For 10 crystals of space group Cm that contain oxygen, the table reports the density, minimum direct gap, mean nearest-neighbour distance and formation energy, computed at the WC level in SIESTA.

| crystal | density (g/cm³) | minimum direct gap (eV) | mean nearest-neighbour distance (Å) | formation energy (eV/atom) |
|---|---|---|---|---|
| Al2SiGeO7 | 3.818 | 3.44 | 1.71 | −2.6960 |
| NbVO5 | 4.082 | 1.86 | 1.78 | −2.5566 |
| Y2SiGeO7 | 4.368 | 4.34 | 1.79 | −2.9461 |
| TaNbAl2O8 | 5.318 | 3.75 | 1.87 | −2.9730 |
| Sc2AlGaO6 | 4.254 | 3.79 | 1.91 | −3.0867 |
| Zr2HfSiO8 | 5.594 | 3.56 | 1.92 | −3.2707 |
| AlGaIn2O6 | 5.984 | 1.79 | 1.93 | −2.0247 |
| MgZnO2 | 4.216 | 2.01 | 1.98 | −2.1187 |
| Zr2HfGeO8 | 5.802 | 3.62 | 1.99 | −3.0400 |
| Zn3CdO4 | 6.035 | 0.39 | 1.99 | −1.4083 |

The mean nearest-neighbour distance and the density broadly increase together: where the mean nearest-neighbour distance is larger, the density is usually higher. MgZnO2 and TaNbAl2O8 run against the tendency: with a mean nearest-neighbour distance of 1.98 Å against 1.87 Å, MgZnO2 has the larger mean nearest-neighbour distance, whereas its density, 4.216 g/cm³ against 5.318 g/cm³, is lower. Within the table, the density is highest for Zn3CdO4, at 6.035 g/cm³, and lowest for Al2SiGeO7, at 3.818 g/cm³. MgZnO2 and Zr2HfGeO8 differ little in the mean nearest-neighbour distance, at 1.98 Å and 1.99 Å, but their density, 4.216 g/cm³ and 5.802 g/cm³, is distinctly different.